In this section we look at 11 crystals that contain copper, whose volume per atom and density of states near the Fermi level were calculated with PBE in ABINIT 10.8.3 and are given in the table below.

| crystal | volume per atom (Å³) | DOS within 0.2 eV of the Fermi level (states/eV per atom) |
|---|---|---|
| Al4CuPt3 (R3) | 14.6 | 0.243 |
| AlCu (P4/nmm) | 13.8 | 0.247 |
| ZnCu (CsCl type) | 13.0 | 0.253 |
| Cu3Au (Cu3Au type) | 13.5 | 0.299 |
| Cu2Au (cubic Laves) | 14.0 | 0.344 |
| Cu2Pt (cubic Laves) | 13.1 | 0.355 |
| CuSn (P4/mmm) | 19.1 | 0.387 |
| MgCu2 (cubic Laves) | 14.6 | 0.416 |
| CoCu (NiAs type) | 11.4 | 0.987 |
| AlCoCuIr (F-43m) | 12.7 | 1.049 |
| TiCu (WC type) | 14.5 | 1.175 |

Within this set of crystals, the volume per atom and the density of states near the Fermi level vary without any clear connection between them.